Minimum direct gap, electron affinity and ionisation energy for a set of films with (100) faces

This table covers 19 films with (100) faces. The columns give minimum direct gap, electron affinity and ionisation energy, calculated with HSE06@PBE using GPAW. These calculations start from structures already relaxed with r2SCAN.

| crystal | crystal structure | film | minimum direct gap (eV) | electron affinity (eV) | ionisation energy (eV) |
|---|---|---|---|---|---|
| Zn2CdS3(100) | Cmc2_1 | 11.9 Å | 3.275 | 3.74 | 7.01 |
| ZrSeO(100) | P4/nmm | 5.5 Å | 1.818 | 3.48 | 5.29 |
| AlGa2As3(100) | Imm2 | 8.0 Å | 1.962 | 3.73 | 5.49 |
| AlGa2P3(100) | C2 | 11.6 Å | 1.935 | 3.98 | 5.89 |
| GeO2(100) | rutile | 4.4 Å | 4.502 | 5.56 | 9.98 |
| SiGe2(100) | Imma | 7.9 Å, H-capped | 1.866 | 2.98 | 4.85 |
| NaNO2(100) | Imm2 | 8.9 Å | 4.391 | 2.50 | 6.72 |
| HfO2(100) | I4_1/amd | 6.0 Å | 6.074 | 1.76 | 7.65 |
| Si3Ge(100) | Pmn2_1 | 3.9 Å, H-capped | 4.037 | 2.33 | 6.00 |
| MgCd2S3(100) | Pmn2_1 | 4.1 Å | 3.500 | 3.42 | 6.91 |
| ZnO(100) | P4_2/mnm | 8.3 Å | 2.909 | 4.16 | 7.07 |
| YClO(100) | P4/nmm | 7.7 Å | 6.167 | 1.67 | 7.69 |
| MgHg2Te3(100) | I-4m2 | 6.9 Å | 1.692 | 3.79 | 5.48 |
| RbO(100) | Immm | 6.2 Å | 2.255 | 1.10 | 3.36 |
| YOF(100) | P4/nmm | 9.5 Å | 5.647 | 1.04 | 6.14 |
| Cd3SeS2(100) | Imm2 | 8.4 Å | 2.420 | 4.09 | 6.51 |
| LaTaSiGeO8(100) | I-4m2 | 10.4 Å | 4.501 | 3.60 | 8.03 |
| SrHBr(100) | P4/nmm | 12.5 Å | 4.725 | 1.22 | 5.94 |
| InAgS2(100) | Pna2_1 | 10.5 Å | 1.865 | 4.63 | 6.50 |

YClO(100) has the largest minimum direct gap in the table, at 6.167 eV. MgHg2Te3(100) has the smallest, at 1.692 eV. On the whole, the ionisation energy follows the minimum direct gap upward. The tendency does not hold for SrHBr(100) and ZnO(100). SrHBr(100) has a larger minimum direct gap (4.725 eV vs. 2.909 eV). Its ionisation energy is nonetheless lower (5.94 eV vs. 7.07 eV). A further exception is YOF(100) compared with Zn2CdS3(100). The minimum direct gap of YOF(100) is larger: 5.647 eV versus 3.275 eV. Its ionisation energy is still lower: 6.14 eV versus 7.01 eV. The mean minimum direct gap is 4.252 eV among the 9 crystals that contain oxygen. It is 2.728 eV among the others.